## Calculated volume per atom and density: crystals that contain silicon

The table below collects the volume per atom and density for 13 crystals that contain silicon, computed with GFN1-xTB in tblite. As for the mean atomic mass, that's read straight off the formula rather than computed.

\begin{tabular}{lrrrr}
\hline
crystal & structure & mean atomic mass (u) & volume per atom (Å³) & density (g/cm³) \\
\hline
SiSn3 & P-4m2 & 96 & 30.638 & 5.21 \\
Si4GeSn5 & R3m & 78 & 27.428 & 4.71 \\
SiGe5Sn4 & R3m & 87 & 27.261 & 5.28 \\
Si4Ge6SnPb & P1 & 73 & 25.128 & 4.81 \\
Si5GeSn2 & Pm & 56 & 24.468 & 3.82 \\
Si4Ge7Sn & Cm & 62 & 24.067 & 4.25 \\
Si7Sn & R3m & 39 & 23.043 & 2.84 \\
Si5Ge3 & Cmm2 & 45 & 22.816 & 3.26 \\
Si3Ge & P3 & 39 & 22.571 & 2.89 \\
Si2Ge5C & P-42m & 54 & 20.757 & 4.31 \\
Si5GeC2 & Cm & 30 & 16.139 & 3.05 \\
TaSi4C5 & Imm2 & 35 & 11.787 & 4.98 \\
TaSi8SnC10 & Pm & 32 & 11.688 & 4.58 \\
\hline
\end{tabular}

Of all the crystals here, SiSn3 gives the largest volume per atom, 30.638 Å³, and TaSi8SnC10 the smallest volume per atom, 11.688 Å³. As a rough rule in this table, a larger volume per atom goes along with a higher mean atomic mass, with some exceptions. Take Si7Sn and Si2Ge5C, though. The volume per atom of Si7Sn is larger, 23.043 Å³ to 20.757 Å³, but its mean atomic mass, at 39 u, is lower than the 54 u of Si2Ge5C. If we take just the 4 crystals that contain carbon, their volume per atom averages 15.093 Å³, against 25.269 Å³ for the other crystals.